We calculated the minimum direct gaps of 7 crystals of space group Pm that contain selenium with HSE06 in the unnamed plane-wave code, and the table collects the results. The geometries come from an earlier relaxation with PBEsol. The mean atomic mass is not a result of the calculations. It follows from the formula.

| crystal | minimum direct gap (eV) | mean atomic mass (u) |
|---|---|---|
| Au2SeC2SN2 | 3.390 | 69.63 |
| Bi4Te3Se3 | 1.201 | 145.56 |
| Ag2SeC2SN2 | 3.488 | 47.35 |
| PdPt3TeSe3 | 0.338 | 132.02 |
| Ga4Te3Se3 | 0.665 | 89.86 |
| Cu2SeC2SN2 | 3.231 | 36.27 |
| Li2SeC2SN2 | 5.269 | 22.12 |

A larger minimum direct gap tends to go with a lower mean atomic mass in this table. For Au2SeC2SN2 and Cu2SeC2SN2, the minimum direct gap is 3.390 eV and 3.231 eV, and the mean atomic mass is 69.63 u and 36.27 u. Here the crystal with the larger minimum direct gap has the higher mean atomic mass, against the tendency.